# Rubidium vacancies and their calculated maximum atomic spin moment and maximum gap near the Fermi level

The table below gives maximum atomic spin moment and maximum gap near the Fermi level for 13 rubidium vacancies. All values were obtained from PBEsol calculations carried out in VASP.

| crystal | crystal structure | defect | max. spin moment of an atom (μB) | max. gap near the Fermi level (eV) |
|---|---|---|---|---|
| Rb2MnTe2 | Ibam | Rb vacancy, cell of 29 atoms | 4.142 | 0.6 |
| Rb4MoS4 | P-43m | Rb vacancy, cell of 35 atoms | 1.243 | 1.7 |
| RbMgF3 | P6_3/mmc | Rb vacancy (site 1 of 2), cell of 29 atoms | 0.180 | 6.9 |
| Rb4TiSe4 | P-43m | Rb vacancy, cell of 35 atoms | 0.155 | 2.1 |
| Rb2PtCl6 | Fm-3m | Rb vacancy, cell of 35 atoms | 0.099 | 1.7 |
| Rb2CaZnF6 | P4/mmm | Rb vacancy, cell of 29 atoms | 0.098 | 5.0 |
| Rb3InS3 | C2/m | Rb vacancy (next to 6 S), cell of 27 atoms | 0.093 | 2.4 |
| Rb3As5O9 | P31m | Rb vacancy, cell of 33 atoms | 0.088 | 3.1 |
| RbC2N3 | Pbcm | Rb vacancy, cell of 23 atoms | 0.086 | 4.6 |
| RbBr | rock salt | Rb vacancy, cell of 31 atoms | 0.083 | 4.3 |
| RbH | rock salt | Rb vacancy, cell of 31 atoms | 0.036 | 2.8 |
| CsRbSnCl6 | F-43m | Rb vacancy, cell of 35 atoms | 0.034 | 2.5 |
| Rb2PbCl6 | Fm-3m | Rb vacancy, cell of 35 atoms | 0.033 | 1.1 |

Of all entries, the Rb vacancy in RbMgF3 shows the largest maximum gap near the Fermi level and the Rb vacancy in Rb2MnTe2 the smallest, at 6.9 eV and 0.6 eV respectively. For these crystals, knowing the maximum atomic spin moment says little about the maximum gap near the Fermi level. With almost equal maximum atomic spin moments (0.099 μB for the Rb vacancy in Rb2PtCl6, 0.098 μB for the Rb vacancy in Rb2CaZnF6), the two crystals still differ distinctly in maximum gap near the Fermi level: 1.7 eV against 5.0 eV.